Densities of states near the Fermi level of crystals of four elements

We calculated densities of states near the Fermi level for 13 crystals of four elements with PBEsol, using GPAW. The table gives the results. The calculations use structures relaxed with PBE+D3(BJ). The mean atomic mass column follows directly from each formula and was not calculated.

```
crystal             DOS within 0.2 eV of the Fermi level (states/eV per atom)  mean atomic mass (u)
ZrHf2Te3Se3 (Cm)                                                        0.225                   119
TaMoTe2Se2 (P-6m2)                                                      0.843                   115
Re2TeSe2S (P3m1)                                                        0.721                   115
MoSnTe2Se2 (P-6m2)                                                      0.326                   105
ZrSnTe2Se2 (Pm)                                                         0.292                   104
TaSbP2I2 (P-6m2)                                                        0.444                   103
TaWTeS3 (P3m1)                                                          0.530                    98
NbReSe2S2 (P-6m2)                                                       0.703                    84
TaMoTeS3 (P3m1)                                                         0.527                    83
WSnSe2N2 (P4mm)                                                         0.417                    81
TaSnSeS3 (P3m1)                                                         0.353                    79
TiVSe2S2 (P2/m)                                                         0.607                    53
AlAsPN (P-6m2)                                                          0.644                    37
```

The mean atomic mass varies without clear regard to the density of states near the Fermi level. These results say nothing about whether each crystal can be made, and some of them exist only as calculated structures.